## Volume per atom and band gap of crystals of space group P-3m1

For 14 crystals of space group P-3m1, the volume per atom and band gap given here were computed at the rSCAN level using VASP.

```
crystal,volume per atom (Å³),band gap (eV)
Ta2CN,10.853,0.0
Nb2CN,10.882,0.0
Sc2InN3,11.819,1.4
GaInCu2O4,12.304,0.8
Y2O3,13.478,4.7
Ba3Zr2TiO9,14.069,3.0
Lu2MgC2,15.048,0.0
MgBe2As2,15.820,0.8
Be3Sb2,17.234,0.0
CuAu2Pt3Sn6,20.811,0.0
K2PdC2,23.810,1.5
NaLi2LaSb2,24.669,0.5
TiPdTe4,27.620,0.0
ZrPdTe4,29.135,0.0
```

The volume per atom is largest for ZrPdTe4 and smallest for Ta2CN, with values of 29.135 Å³ and 10.853 Å³ respectively. Within this table, knowing the volume per atom of a crystal gives little indication of its band gap.